The mean nearest-neighbour distance and surface energy of the 8 films that contain chlorine in the following table are calculated values, obtained with PET-OMAD-S as implemented in UPET.

```
crystal          crystal structure    film  mean nearest-neighbour distance (Å)  surface energy (J/m²)
LiAgCl2(110)                P4/mmm  10.7 Å                               2.5681                  0.133
PbCl2(010)                    Pnma   6.7 Å                               2.8034                  0.162
AgCl(110)                rock salt  21.2 Å                               2.6765                  0.383
Mg2BrCl3(11-20)              P-6m2   8.6 Å                               2.4275                  0.061
CsCl(110)                CsCl type  11.5 Å                               3.4668                  0.158
Ga2AsCl(100)                Pmn2_1   6.0 Å                               2.3309                  0.300
RbGeCl3(100)                P2_1/m   5.5 Å                               2.5019                  0.092
Rb2SnCl6(111)                Fm-3m  17.5 Å                               2.6785                  0.049
```

Across these entries, the surface energy does not follow the mean nearest-neighbour distance in any recognizable way. The mean nearest-neighbour distance is largest for CsCl(110), at 3.4668 Å, and smallest for Ga2AsCl(100), at 2.3309 Å. AgCl(110) and Rb2SnCl6(111) nearly match in mean nearest-neighbour distance, at 2.6765 Å and 2.6785 Å, but not in surface energy, where they give 0.383 J/m² and 0.049 J/m².